The table below lists the band gaps I have calculated so far for 17 crystals that contain selenium, using mBJ in VASP 6.6.1. The crystal structures used here had already been relaxed with PBEsol before I ran these calculations. The mean atomic mass column is taken from the formulas and not from any of the runs.

| crystal | structure | band gap (eV) | mean atomic mass (u) |
|---|---|---|---|
| KLiSe | P4/nmm | 4.52 | 42 |
| Mg4Zn4Se3S5 | R3m | 3.35 | 47 |
| Mg5Zn3Se7S | R3m | 3.05 | 56 |
| K2SnSe3 | P-1 | 2.58 | 72 |
| GeSnSe2S2 | C2 | 2.33 | 69 |
| Mg8TeSe4S3 | R-3m | 2.28 | 46 |
| Cd2SeS | R3m | 2.12 | 84 |
| ScAgSeS | Cc | 2.02 | 66 |
| Cd4Te2SeS | I-42m | 1.71 | 102 |
| Zn3CdSe8 | R-3 | 1.51 | 78 |
| YCu3Se3 | R-3 | 1.40 | 74 |
| CdPbSeS | R3m | 1.35 | 108 |
| OsSbSe | P2_1/c | 1.31 | 130 |
| KLiTa2Se6 | R3 | 0.51 | 88 |
| Ge6Te2Se3S | Pm | 0.42 | 80 |
| Bi2Sb2Te5Se | Cm | 0.36 | 138 |
| GeBiSbSe4 | I-4m2 | 0.00 | 103 |

As far as I can see, the mean atomic mass tends to run against the band gap: where the band gap is larger, the mean atomic mass is usually lower. I note an exception in Cd2SeS compared with YCu3Se3: its band gap is larger (2.12 eV versus 1.40 eV), while its mean atomic mass is higher (84 u versus 74 u).

I find the largest band gap for KLiSe, at 4.52 eV, and the smallest band gap for GeBiSbSe4, at 0.00 eV. Averaged over the 3 crystals that contain antimony, the band gap is 0.56 eV. For the rest it is 2.08 eV.